**A table of formation energy, mean nearest-neighbour distance and density for crystals that contain tellurium**

Calculated formation energy, mean nearest-neighbour distance and density are given for 9 crystals that contain tellurium, using rev-vdW-DF2 as implemented in VASP. The formula alone determines the mean atomic mass listed in the table.

```
crystal,mean atomic mass (u),formation energy (eV/atom),mean nearest-neighbour distance (Å),density (g/cm³)
Ga4TeSe2S (P3m1),74.56,-0.511,2.48,4.831
ZrTiTeSe3 (P2_1/m),83.93,-1.107,2.66,5.712
Zr2Mo2Te5Se3 (P3m1),104.11,-0.630,2.74,6.754
Bi2Sb2TeSe3S2 (Cm),109.01,-0.299,2.80,6.437
Ga3In5Te8 (P3m1),112.75,-0.286,2.74,5.480
WSn3Te5Se3 (P3m1),117.91,-0.012,2.88,7.165
SnTe (Cmc2_1),123.16,-0.279,2.95,6.382
SnPb2Sb2Te6 (R3m),140.20,-0.212,3.05,6.900
Hf2W2Te7Se (P3m1),141.40,-0.353,2.79,8.752
```

Mean nearest-neighbour distances range from 2.48 Å for Ga4TeSe2S to 3.05 Å for SnPb2Sb2Te6. Where the mean nearest-neighbour distance is larger, the formation energy is usually higher too. For Hf2W2Te7Se and Ga3In5Te8, the trend is reversed: 2.79 Å against 2.74 Å in mean nearest-neighbour distance, but −0.353 eV/atom against −0.286 eV/atom in formation energy, so the formation energy of Hf2W2Te7Se is lower.